# Table of minimum direct gap and mean nearest-neighbour distance for crystals of three elements

The calculations used vdW-DF as implemented in SIESTA. They were carried out for 16 crystals of three elements. The table gives the resulting minimum direct gap and mean nearest-neighbour distance.

| crystal | minimum direct gap (eV) | mean nearest-neighbour distance (Å) |
|---|---|---|
| AlBN2 (Cmm2) | 2.69 | 1.55 |
| B2PN (P-6m2) | 0.65 | 1.71 |
| ZnSiN2 (R3m) | 0.66 | 1.81 |
| TiSiO4 (Cmmm) | 1.09 | 1.86 |
| YTaO4 (C2/c) | 4.26 | 1.98 |
| Rb2SiF6 (Fm-3m) | 7.17 | 2.03 |
| YTaO4 (P-4m2) | 2.68 | 2.12 |
| LaGaO3 (I4/mcm) | 3.00 | 2.12 |
| Cs2NiF6 (Fm-3m) | 1.67 | 2.14 |
| LaScO3 (I4/mcm) | 3.40 | 2.18 |
| Cs2PdF6 (Fm-3m) | 2.12 | 2.25 |
| Ba2TiO4 (I4/mmm) | 1.96 | 2.26 |
| Cs2PtF6 (Fm-3m) | 2.58 | 2.27 |
| Ba2HfO4 (I4/mmm) | 3.76 | 2.29 |
| Ba2ZrO4 (I4/mmm) | 3.24 | 2.30 |
| Ba2PbO4 (I4/mmm) | 1.04 | 2.34 |

Sorting the crystals by minimum direct gap does not put them in any clear order of mean nearest-neighbour distance. AlBN2 and YTaO4 (P-4m2) are close in minimum direct gap, with 2.69 eV and 2.68 eV. They are far apart in mean nearest-neighbour distance, with 1.55 Å and 2.12 Å.